This table lists 6 films that contain hafnium together with their minimum direct gap and ionisation energy, each computed with HSEsol as implemented in VASP 6.6.1. The calculations employ structures relaxed in advance with PBEsol.

```
crystal         crystal structure                   film  minimum direct gap (eV)  ionisation energy (eV)
HfGeO4(001)                  P2/c                  7.4 Å                      4.3                   6.949
MgHfTiO5(100)                C2/m                 10.0 Å                      4.2                   8.457
HfO2(100)                       –  7 Å, O at the surface                      5.4                   6.947
HfTiO4(010)                P2_1/m                  5.8 Å                      5.8                   8.758
RbHfAgTe3(010)             P2_1/m                  8.3 Å                      1.9                   5.155
HfTiSe4(010)                   Pc                 19.4 Å                      1.1                   6.166
```

Of the crystals considered, HfTiO4(010) has the largest minimum direct gap, at 5.8 eV, whereas HfTiSe4(010) has the smallest, at 1.1 eV. In broad terms, the ionisation energy tends to be higher where the minimum direct gap is larger. One exception is HfO2(100) relative to MgHfTiO5(100). The minimum direct gap is 5.4 eV for HfO2(100) and 4.2 eV for MgHfTiO5(100), but the ionisation energy of HfO2(100), 6.947 eV, is lower than the 8.457 eV of MgHfTiO5(100).